# Mean nearest-neighbour distance and density in crystals that contain cobalt

Below you find the mean nearest-neighbour distance and density of 15 crystals that contain cobalt. None of these values were measured. They were calculated with SevenNet-0 in SevenNet. The column with the mean atomic mass needs no calculation. You can get it from the formula alone.

```
crystal,mean atomic mass (u),mean nearest-neighbour distance (Å),density (g/cm³)
Ta7Co6 (R-3m),124.6,2.558,14.3
Ta4CoRu (P4/mmm),147.3,2.578,13.3
Al8Co3Ir5 (Amm2),84.6,2.536,10.9
LiCoIrSi (P3m1),71.5,2.367,10.3
Co3Pd2 (R-3m),77.9,2.568,9.9
Co6Ru (C2/m),65.0,2.475,9.6
CoNi2Mo (Pmmm),68.1,2.485,9.4
Co3IrSi3Ge (R3),65.7,2.345,9.1
Fe2Co (Fmmm),56.9,2.425,8.6
FeCoB (Cm),41.9,2.060,7.9
CoNiSiGe (Pmm2),54.6,2.372,7.4
Co2CuO4 (spinel),35.1,1.924,6.1
ZnCoTe2 (R3m),94.9,2.533,6.0
MgZnCo2F10 (C2),28.4,1.913,3.7
K2NaCoF6 (F-43m),27.4,2.176,2.8
```

A pattern appears when we sort by mean nearest-neighbour distance. As the mean nearest-neighbour distance becomes larger, the mean atomic mass mostly becomes higher. Some crystals may break the pattern. Not every crystal follows this trend. Compare Co6Ru with LiCoIrSi. Co6Ru has the larger mean nearest-neighbour distance of the two, 2.475 Å against 2.367 Å. Yet its mean atomic mass is lower, 65.0 u against 71.5 u.